Calculated elastic constant C13, elastic constant C44 and volume per atom of crystals of three elements

Each of the 9 crystals of three elements in this table comes with its elastic constant C13, elastic constant C44 and volume per atom, as calculated with PET-OMAD-S in UPET.

```
crystal            C13 (GPa)  C44 (GPa)  volume per atom (Å³)
TaNb2Ru3 (P4/mmm)     207.71       56.5                 15.49
CdAu3Pb (P3m1)         68.09       17.6                 21.45
In5Sb3As2 (R3m)        28.48       18.9                 32.01
HgCdTe2 (P-4m2)        35.16       17.2                 34.45
Mg6TeSe5 (R3)          31.24       11.2                 27.24
LaSiGe (P6_3/mmc)      46.44       48.7                 22.00
CaLaSn6 (P4/mmm)       46.30       26.5                 26.16
Ta3Nb2C5 (R3m)         66.76       81.8                 12.78
TaBeSi (P6_3/mmc)      78.65      137.8                 12.68
```

There is a clear tendency here for a larger volume per atom to come with a lower elastic constant C13. The trend does not hold for TaNb2Ru3 and Ta3Nb2C5. With 15.49 Å³ against 12.78 Å³, TaNb2Ru3 is the one whose volume per atom is larger, but its elastic constant C13 is higher (207.71 GPa against 66.76 GPa). Among the 3 crystals that contain tantalum, the mean volume per atom is 13.65 Å³. The remaining crystals average 27.22 Å³. Of all the crystals here, HgCdTe2 has the largest volume per atom (34.45 Å³) and TaBeSi the smallest (12.68 Å³).